The table lists the band gap and effective hole mass of 6 crystals that contain oxygen, calculated with LAK in VASP 6.6.1. The calculations were carried out on structures relaxed with PBE.

```
crystal,structure,band gap (eV),hole mass (mₑ)
Na4RuO4,I4/m,0.5,4.375
HfAl2GeO6,P4/mmm,2.5,2.157
KLaTi2O6,Amm2,2.7,1.281
Si2CSO,Cc,3.3,1.984
HfTiO4,Pnc2,3.7,1.633
SrPbS2O6,Pm,4.2,1.581
```

The band gap tended to fall as the effective hole mass rose. The tendency did not hold for HfTiO4 compared with KLaTi2O6: with a larger effective hole mass (1.633 mₑ against 1.281 mₑ), HfTiO4 had a larger band gap, 3.7 eV against 2.7 eV. Among these crystals, the band gap was largest for SrPbS2O6, with 4.2 eV, and smallest for Na4RuO4, with 0.5 eV.